The table lists the band gap, density and effective electron mass of 16 crystals that contain zinc, calculated with PBE in the unnamed code.

```
crystal        structure  band gap (eV)  density (g/cm³)  electron mass (mₑ)
MgZr4ZnO10          Amm2            4.3             4.61                1.79
Mg4ZnO5             R-3m            3.2             4.14                0.36
Mg2Zn2Si4P3N5         P1            1.8             3.41                0.61
MgZn2SeS2           P3m1            1.7             3.71                0.17
Mg2ZnCd3Se2S4       P3m1            1.5             4.04                0.15
Mg2ZnGeO4           Amm2            1.3             3.74                0.82
MgZnTe2             P3m1            1.2             4.48                0.11
Zn3Cd2Se2S3           Cm            1.2             4.73                0.11
Zn3Sn2O5            Imm2            1.0             5.67                0.54
Zn3Pb3TeSe3S2       P31m            0.9             5.71                0.50
Mg2ZnCd4HgTe8       Imm2            0.6             5.30                0.06
Zn7CdTeSe3S4          Pm            0.6             4.74                0.11
Zn4Cd2Te3S3           Cm            0.5             5.04                0.10
ZnCd3Sn2Se5S        P3m1            0.5             4.88                0.23
Zn3Cd4HgSe8           Cm            0.4             5.61                0.05
Zn3HgTe2SeS           Cm            0.3             5.83                0.05
```

Mg2Zn2Si4P3N5 marks the lower end of the density values with 3.41 g/cm³, and Zn3HgTe2SeS the upper end with 5.83 g/cm³. Ranking the crystals by band gap and by density gives broadly opposite orders, with a larger band gap usually meaning a lower density. MgZr4ZnO10 departs from this tendency: its band gap is larger than that of Mg2ZnGeO4 (4.3 eV against 1.3 eV), yet its density is higher (4.61 g/cm³ against 3.74 g/cm³). For the 8 crystals that contain magnesium, the mean density comes to 4.18 g/cm³. The remaining crystals average 5.28 g/cm³.